# Crystals of four elements compared by density, mean nearest-neighbour distance and minimum direct gap

For 12 crystals of four elements, density, mean nearest-neighbour distance and minimum direct gap were calculated with PBE+D3(BJ) in GPAW and are tabulated below.

| crystal | density (g/cm³) | mean nearest-neighbour distance (Å) | minimum direct gap (eV) |
|---|---|---|---|
| TiZnCl2O2 (Pmm2) | 3.6 | 2.0941 | 2.23 |
| Zr2HfTiS8 (Amm2) | 4.2 | 2.4246 | 1.12 |
| GaInSeS (P6_3mc) | 4.9 | 2.5117 | 0.60 |
| Ga4In4Se5S3 (P3m1) | 5.0 | 2.5253 | 0.61 |
| NaBiAsBr (R3m) | 5.8 | 2.8251 | 1.03 |
| ZrHf2Se2S4 (C2/m) | 6.0 | 2.5671 | 0.79 |
| CuBiSbCl (P3m1) | 6.1 | 2.5616 | 0.73 |
| LaBiS2O (P4/nmm) | 6.3 | 2.5205 | 0.85 |
| WMo3Se2S6 (Pmm2) | 6.3 | 2.4199 | 1.21 |
| BiSb3Te2Se4 (Pm) | 6.7 | 2.8512 | 0.26 |
| HgPbTeSe (P6_3mc) | 7.3 | 2.8088 | 0.66 |
| TiHgBi2O6 (P4mm) | 8.3 | 2.0056 | 2.08 |

A larger mean nearest-neighbour distance tends to go with a smaller minimum direct gap. The trend does not hold for NaBiAsBr and GaInSeS: with a larger mean nearest-neighbour distance (2.8251 Å against 2.5117 Å), NaBiAsBr has a larger minimum direct gap (1.03 eV against 0.60 eV). The mean nearest-neighbour distance is largest for BiSb3Te2Se4, at 2.8512 Å, and smallest for TiHgBi2O6, at 2.0056 Å.